Lattice parameter a and minimum direct gap for a set of crystals of space group Fm-3m that contain chlorine

Calculated lattice parameter a and minimum direct gap are tabulated for 9 crystals of space group Fm-3m that contain chlorine. Calculations were done with PBEsol in SIESTA. The mean atomic mass is not a calculated result. It follows from the formula.

```
crystal       a (Å)  minimum direct gap (eV)  mean atomic mass (u)
Cs2NaBiCl6  10.8083                    3.788                  71.0
Cs2TeCl6    10.4416                    2.620                  67.3
Rb2LaAgCl6  10.8212                    3.653                  63.0
Cs2GeCl6    10.1497                    1.813                  61.2
K2AgBiCl6   10.6454                    2.692                  60.8
Cs2KYCl6    11.0342                    5.088                  60.7
Cs2NaYCl6   10.6261                    4.957                  59.0
Cs2LiYCl6   10.3427                    4.766                  57.4
Rb2TiCl6     9.7324                    2.049                  47.9
```

Where the lattice parameter a is larger, the minimum direct gap is usually larger as well. Against this trend, the minimum direct gap of Rb2LaAgCl6 (3.653 eV) is smaller than that of Cs2NaYCl6 (4.957 eV), even though the lattice parameter a of Rb2LaAgCl6 (10.8212 Å) is larger than that of Cs2NaYCl6 (10.6261 Å). Going down a group in the series Cs2LiYCl6 4.766 eV, Cs2NaYCl6 4.957 eV, Cs2KYCl6 5.088 eV, the minimum direct gap goes up at every step.